## Minimum direct gap and ionisation energy for films that contain germanium

Listed: minimum direct gap and ionisation energy of 6 films that contain germanium. All values were calculated with PBE+D3(BJ) in CP2K. The crystal structures had been relaxed beforehand with PBEsol.

```
crystal        crystal structure             film  minimum direct gap (eV)  ionisation energy (eV)
SiGeO4(010)               P2_1/c            8.6 Å                     2.91                   8.539
SiGe3Sn2(010)                 Cm  8.4 Å, H-capped                     1.32                   4.639
Ge3Sn(001)                  C2/m  7.2 Å, H-capped                     1.10                   4.879
GeSnO4(010)                 Cmmm            9.8 Å                     0.87                   7.119
MgGeN2(11-20)               P3m1            8.0 Å                     0.82                   4.978
Si2GeN4(010)              P2_1/m            4.4 Å                     0.73                   6.044
```

No clear relation between the minimum direct gap and the ionisation energy is seen in this table. A mean minimum direct gap of 1.65 eV is found for the 3 crystals that contain silicon, against 0.93 eV for the rest.